Calculated mean nearest-neighbour distance and maximum zone-centre phonon frequency without LO shift of crystals of space group R3m

This section treats 10 crystals of space group R3m. The table gives their mean nearest-neighbour distance and maximum zone-centre phonon frequency without LO shift, each computed with SevenNet-l3i5 in SevenNet 0.13.0.

```
crystal,mean nearest-neighbour distance (Å),"max. phonon at Γ, no LO shift (cm⁻¹)"
NiCu2Ag3Sb2,2.7195,162
HgPbSeS,2.9039,189
MgHgTe2,2.8449,227
V4SeS7,2.3161,386
InCuO2,2.0803,422
ZrHf4CN4,2.2593,602
Ga2CO,1.9766,648
Al3Ga2Sb2N3,2.1521,649
AlInCdO4,2.0181,653
YAlGa2N4,2.1517,687
```

Among these crystals, HgPbSeS has the largest mean nearest-neighbour distance, 2.9039 Å, and Ga2CO the smallest, 1.9766 Å. A higher maximum zone-centre phonon frequency without LO shift tends to go with a smaller mean nearest-neighbour distance in this table. YAlGa2N4 and Ga2CO depart from the trend. With a maximum zone-centre phonon frequency without LO shift of 687 cm⁻¹, YAlGa2N4 exceeds Ga2CO (648 cm⁻¹), yet the mean nearest-neighbour distance of YAlGa2N4, 2.1517 Å, is larger than that of Ga2CO, 1.9766 Å.